This table holds calculated volume per atom, density and band gap for 12 crystals of four elements. The method was SCAN, run in GPAW 26.7.0. Bear in mind that the mean atomic mass is not a computed value. The formula fixes it.

```
crystal,structure,mean atomic mass (u),volume per atom (Å³),density (g/cm³),band gap (eV)
Ga3SbAsP,P3m1,72.80,23.8,5.07,0.0
Li2Al2Te3Se,C2,66.20,28.2,3.90,2.8
Ba3Al3SiGe2,R32,74.03,28.2,4.36,0.0
AlInSbAs,P3m1,84.62,28.3,4.97,0.0
Hf2TaCN2,Pm,96.33,11.4,14.08,0.0
GaInAsP,Pmm2,72.61,24.1,5.00,0.6
InCdPS,R3m,72.57,25.3,4.77,1.1
Sr2HfRuO6,I4/m,55.08,12.8,7.13,0.0
NaLiNb2N4,P2/m,33.97,11.2,5.03,1.4
TaPbNO2,P4/mmm,86.83,13.2,10.89,0.7
Mg8TeSeS6,Cm,37.09,24.2,2.54,2.4
ScAgTeS,Pmm2,78.12,23.3,5.58,0.2
```

Here volume per atom and density mostly move in opposite directions. A larger volume per atom usually comes with a lower density. AlInSbAs and Mg8TeSeS6 break the pattern. With 28.3 Å³ against 24.2 Å³, AlInSbAs has the larger volume per atom. Its density of 4.97 g/cm³ is higher than the 2.54 g/cm³ of Mg8TeSeS6. Compare AlInSbAs with Mg8TeSeS6. The first has more volume per atom but the higher density. The whole reason is its heavier atoms: 84.62 u on average, against 37.09 u. Density is mean atomic mass over volume per atom. For the 3 crystals that contain nitrogen, the volume per atom averages 11.9 Å³. For all the others it averages 24.2 Å³.